We calculated the maximum gap near the Fermi level and maximum atomic spin moment for 9 point defects in crystals that contain oxygen with PBE+D3(BJ) in GPAW 26.7.0, and the results are listed below. Before these calculations, the crystal structures had been relaxed with a different method, PBEsol.

| crystal | crystal structure | defect | max. gap near the Fermi level (eV) | max. spin moment of an atom (μB) |
|---|---|---|---|---|
| LiAl10CuO16 | P2/m | Zn-doped, cell of 28 atoms | 2.40 | 0.6 |
| MgGa2O4 | Imma | Ga vacancy (4-fold site), cell of 27 atoms | 2.12 | 0.4 |
| SiO2 | Ima2 | 4.17% N | 4.96 | 0.3 |
| Ga2CdO4 | spinel | Cd vacancy, cell of 27 atoms | 1.62 | 0.3 |
| Al3GaO6 | R3 | Sn-doped, cell of 40 atoms | 3.46 | 0.3 |
| AlGaO3 | C2/m | Pb-doped, cell of 30 atoms | 1.62 | 0.2 |
| Si2GeO6 | C2 | 25% B | 4.43 | 0.2 |
| BAsO4 | I-4 | As vacancy, cell of 29 atoms | 2.20 | 0.1 |
| Al3InO6 | R3 | Cd-doped, cell of 40 atoms | 3.27 | 0.1 |

Knowing the maximum atomic spin moment of a crystal here does not tell you much about its maximum gap near the Fermi level. If you take only the 4 crystals that contain gallium, their maximum gap near the Fermi level averages 2.21 eV, compared with 3.45 eV for the rest.